### Calculated maximum shift of a host atom, outward shift of the neighbours, maximum atomic spin moment and gap between filled and empty levels for point defects in crystals that contain sodium

Here are 15 point defects in crystals that contain sodium, each with its maximum shift of a host atom, outward shift of the neighbours, maximum atomic spin moment and gap between filled and empty levels. None of these numbers is measured. They come from r2SCAN calculations that I ran in VASP.

| crystal | crystal structure | defect | max. shift of a host atom (Å) | mean outward shift of neighbours (Å) | max. spin moment of an atom (μB) | gap between filled and empty levels (eV) |
|---|---|---|---|---|---|---|
| NaCrS2 | R-3m | S vacancy, cell of 27 atoms | 0.04 | 0.034 | 3.104 | 0.241 |
| Na2Ti3Cl8 | R3m | Na vacancy (site 1 of 2), cell of 25 atoms | 0.05 | 0.025 | 0.139 | 0.000 |
| NaYbS2 | R-3m | Yb vacancy, cell of 27 atoms | 0.10 | 0.062 | 0.264 | 0.000 |
| NaTlO2 | R-3m | Na vacancy, cell of 27 atoms | 0.13 | 0.124 | 0.090 | 0.000 |
| Na6BrClO2 | Fm-3m | Na vacancy, cell of 39 atoms | 0.17 | 0.107 | 0.343 | 0.015 |
| NaH | rock salt | Na vacancy, cell of 53 atoms | 0.17 | 0.172 | 0.035 | 0.000 |
| NaAlI4 | Pnma | I vacancy (site 1 of 3), cell of 23 atoms | 0.21 | -0.200 | 0.202 | 1.496 |
| Na3BiO4 | P2/c | Na vacancy (site 3 of 3), cell of 31 atoms | 0.22 | 0.088 | 0.428 | 0.654 |
| NaLiTa2O6 | R3 | Na vacancy, cell of 39 atoms | 0.29 | 0.034 | 0.086 | 0.000 |
| Na3AgS2 | Ibam | S-on-Ag antisite, cell of 24 atoms | 0.36 | 0.208 | 0.284 | 0.486 |
| Na4HgP2 | R-3m | Na vacancy (10-fold site), cell of 27 atoms | 0.37 | -0.101 | 0.068 | 0.000 |
| Na3ClO | Pm-3m | Na vacancy, cell of 34 atoms | 0.46 | 0.045 | 0.349 | 0.065 |
| Na2Zn2O3 | P2_1/c | Zn vacancy, cell of 27 atoms | 0.59 | 0.282 | 0.324 | 0.038 |
| NaNO2 | Imm2 | N vacancy, cell of 31 atoms | 0.92 | -0.556 | 0.439 | 1.074 |
| NaSbO2 | C2/c | Sb vacancy, cell of 31 atoms | 1.24 | 0.581 | 0.082 | 0.000 |

- Of all the crystals in the table, the S vacancy in NaCrS2 has the largest maximum atomic spin moment, 3.104 μB. The smallest maximum atomic spin moment, 0.035 μB, belongs to the Na vacancy in NaH.
- I see a general tendency for the maximum atomic spin moment to be larger when the gap between filled and empty levels is larger. It is a tendency, not a law.
- The rule does not hold for the I vacancy in NaAlI4 compared with the Na vacancy in Na3ClO. Its gap between filled and empty levels is larger (1.496 eV versus 0.065 eV), but its maximum atomic spin moment is smaller (0.202 μB versus 0.349 μB).
- On average, the maximum atomic spin moment is 1.217 μB for the 3 crystals that contain sulfur and 0.215 μB for the rest.